This table brings together 11 crystals that contain yttrium and reports their volume per atom, density and minimum direct gap, which we compute with optB88-vdW in SIESTA 5.4.2.

| crystal | volume per atom (Å³) | density (g/cm³) | minimum direct gap (eV) |
|---|---|---|---|
| YNiBi (half-Heusler) | 22.7 | 8.71 | 0.614 |
| YTaO4 (Cmmm) | 13.4 | 6.88 | 2.562 |
| Y2TiPbO6 (R32) | 15.1 | 5.82 | 1.661 |
| YSc2InN4 (I4/mmm) | 12.9 | 5.64 | 0.688 |
| YAlO3 (R32) | 11.7 | 4.66 | 4.163 |
| YTaBr7F (P1) | 30.7 | 4.58 | 1.449 |
| YAlO3 (P6_3/mmc) | 12.0 | 4.52 | 3.947 |
| YVO4 (I4_1/amd) | 13.5 | 4.18 | 2.819 |
| YScAl2O6 (P-3m1) | 11.3 | 4.16 | 4.215 |
| YAlN2 (P3m1) | 14.5 | 4.13 | 2.613 |
| LiYH2F2 (R3m) | 12.7 | 2.97 | 3.523 |

As a rule, the crystals with the larger minimum direct gap show the smaller volume per atom. One exception involves YAlN2 and YSc2InN4. Although YAlN2 has the larger minimum direct gap, with 2.613 eV against 0.688 eV, its volume per atom of 14.5 Å³ is larger than that of YSc2InN4, 12.9 Å³. Of the crystals in the table, 4 contain aluminium. Their mean minimum direct gap is 3.735 eV, against 1.902 eV for the remainder. Of all entries, YScAl2O6 shows the largest minimum direct gap (4.215 eV), while YNiBi shows the smallest (0.614 eV).